Crystals that contain germanium: Poisson's ratio, volume per atom, shear modulus and minimum optical phonon frequency

Calculations with LDA in GPAW 26.7.0 gave the Poisson's ratio, volume per atom, shear modulus and minimum optical phonon frequency of the 14 crystals that contain germanium listed here.

| crystal | Poisson's ratio | volume per atom (Å³) | shear modulus (GPa) | min. optical phonon at Γ (cm⁻¹) |
|---|---|---|---|---|
| SiGeSn2 (Pmm2) | 0.26 | 26.8 | 34.02 | 50 |
| GeTe (R3m) | 0.20 | 25.3 | 37.09 | 78 |
| NaGe2 (CdI2 type) | 0.29 | 22.3 | 18.11 | 119 |
| GeSe (R3m) | 0.21 | 21.2 | 39.42 | 73 |
| BaScGeH (P-6m2) | 0.27 | 21.2 | 30.55 | 105 |
| SrScGeH (P-6m2) | 0.27 | 19.5 | 32.49 | 103 |
| CaScGeH (P-6m2) | 0.30 | 18.1 | 28.48 | 90 |
| TiTaGe2 (Amm2) | 0.37 | 15.7 | 48.12 | 95 |
| TiNiGe (half-Heusler) | 0.27 | 14.2 | 96.15 | 254 |
| WSiGe (I4mm) | 0.19 | 13.9 | 172.54 | 187 |
| MoSiGe (I4mm) | 0.18 | 13.8 | 163.78 | 202 |
| VSiGe (I4mm) | 0.20 | 13.1 | 130.73 | 222 |
| HfGeO4 (I-4m2) | 0.36 | 12.0 | 62.47 | 150 |
| HfGeO4 (Cmmm) | 0.29 | 10.7 | 120.87 | 123 |

As a tendency, the minimum optical phonon frequency was lower for crystals with a larger volume per atom. TiNiGe and HfGeO4 (Cmmm) did not follow this tendency. TiNiGe had the larger volume per atom of the two (14.2 Å³ against 10.7 Å³), but its minimum optical phonon frequency of 254 cm⁻¹ was higher than the 123 cm⁻¹ of HfGeO4 (Cmmm).